Comparing density of states near the Fermi level and work function in films with (100) faces

The table below collects the density of states near the Fermi level and work function for 6 films with (100) faces, computed with PW91 in SIESTA. For the structures, we used ones already relaxed with LDA, a separate method from the one used here.

\begin{tabular}{lrrrr}
\hline
crystal & crystal structure & film & DOS within 0.2 eV of the Fermi level (states/eV per atom) & work function (eV) \\
\hline
TiTaSi4(100) & Pmma & 3.6 Å & 0.69 & 4.274 \\
La3Sn7(100) & Cmmm & 6.8 Å & 0.60 & 3.472 \\
NiCu4(100) & C2/m & 10.7 Å & 0.48 & 4.509 \\
NiPtSiGe(100) & P2\_1 & 10.8 Å & 0.39 & 4.686 \\
Si2Ge3C(100) & Imm2 & 5.5 Å & 0.38 & 4.839 \\
Zr6CN5(100) & C2/m & 9.7 Å & 0.33 & 2.154 \\
\hline
\end{tabular}

Sorting these crystals by work function tells us nothing clear about their density of states near the Fermi level. If we look down the density of states near the Fermi level column, TiTaSi4(100) has the highest density of states near the Fermi level, 0.69 states/eV per atom, while Zr6CN5(100) has the lowest density of states near the Fermi level, 0.33 states/eV per atom.